## The Young's modulus and maximum zone-centre phonon frequency without LO shift of crystals of two elements

This table gives calculated Young's modulus and maximum zone-centre phonon frequency without LO shift for 7 crystals of two elements. The method is PBE+D4, and the program is VASP 6.6.1.

| crystal | Young's modulus (GPa) | max. phonon at Γ, no LO shift (cm⁻¹) |
|---|---|---|
| CsBr (rock salt) | 13.8 | 70.93 |
| MgI2 (CdI2 type) | 26.3 | 265.33 |
| GaAs (wurtzite) | 105.3 | 267.16 |
| InP (zinc blende) | 80.9 | 296.10 |
| MgBr2 (CdI2 type) | 27.8 | 302.24 |
| MgCl2 (CdI2 type) | 29.7 | 347.54 |
| AlP (zinc blende) | 120.9 | 441.80 |

The Young's modulus and the maximum zone-centre phonon frequency without LO shift tend to rise together: a higher Young's modulus usually comes with a higher maximum zone-centre phonon frequency without LO shift. The tendency does not hold for GaAs and MgBr2. The Young's modulus of GaAs is higher (105.3 GPa against 27.8 GPa), but its maximum zone-centre phonon frequency without LO shift is lower (267.16 cm⁻¹ against 302.24 cm⁻¹). Changing one element down its group gives the series MgCl2 29.7 GPa, MgBr2 27.8 GPa, MgI2 26.3 GPa, in which the Young's modulus falls at each step.